Computed formation energy and band gap across crystals that contain oxygen

The table below lists the formation energy and band gap of 9 crystals that contain oxygen, all calculated with SCAN+rVV10 in VASP 6.6.1.

```
crystal,structure,formation energy (eV/atom),band gap (eV)
IrRuO4,Cmmm,-1.1438,0.00
WO2,rutile,-1.9999,0.00
TiTaPb2O6,P4/mmm,-2.4599,0.00
NiO2,CdI2 type,-1.0143,1.43
Sr2TiPtO6,I4/m,-2.7370,1.44
CsNbO3,P4mm,-2.7893,2.05
Ba4MgO5,I4/m,-2.7326,2.58
SrO,rock salt,-3.0904,3.69
Si2SnO6,C2,-2.5560,3.97
```

The band gap hardly differs between NiO2 (1.43 eV) and Sr2TiPtO6 (1.44 eV). The formation energy does, though: -1.0143 eV/atom for NiO2, -2.7370 eV/atom for Sr2TiPtO6. There is a rough trend that the formation energy is lower where the band gap is larger. Si2SnO6 and CsNbO3 go the other way. Although the band gap of Si2SnO6 (3.97 eV) is larger than that of CsNbO3 (2.05 eV), the formation energy of Si2SnO6 (-2.5560 eV/atom) is higher than that of CsNbO3 (-2.7893 eV/atom). Likewise, NiO2 has the larger band gap when set against WO2 (1.43 eV and 0.00 eV), yet its formation energy is higher, with -1.0143 eV/atom for NiO2 and -1.9999 eV/atom for WO2.